**Computed minimum optical phonon frequency and elastic constant C13 for crystals that contain sulfur**

Below are the minimum optical phonon frequency and elastic constant C13 of 14 crystals that contain sulfur. All values were calculated with MACE-MPA-0 in MACE 0.3.16.

```
crystal             min. optical phonon at Γ (cm⁻¹)  C13 (GPa)
Nb4CS2N (P-3m1)                                78.9      132.9
TiMnCu2S4 (I-42m)                              60.6       60.9
La2NbCoS6 (P4/mmm)                           -164.2       55.8
AlGaAg2S4 (I-42m)                              46.1       53.0
Zn4HgSe2S3 (R3m)                               26.0       36.8
Zn3HgSe2S2 (P3m1)                              31.4       35.0
Mg2HgSeS2 (P3m1)                               31.1       34.8
SrNb3S6 (R3m)                                  40.5       33.9
Zn4PbSeS4 (R3m)                                14.2       28.3
LaCu2PS2 (I4/mmm)                             -26.4       27.3
MgPbS2 (P3m1)                                  38.6       25.0
K2BaS2 (P-3m1)                                 77.4       17.4
LiGaS2 (R3m)                                   72.4       17.2
Gd2Se2S (P-6m2)                               -47.2       11.2
```

The lowest minimum optical phonon frequency in the table belonged to La2NbCoS6 (-164.2 cm⁻¹), the highest to Nb4CS2N (78.9 cm⁻¹). We saw no clear link between the elastic constant C13 and the minimum optical phonon frequency of these crystals. Any negative value in the table of phonon frequencies represented an imaginary frequency and showed that the structure was unstable in this form.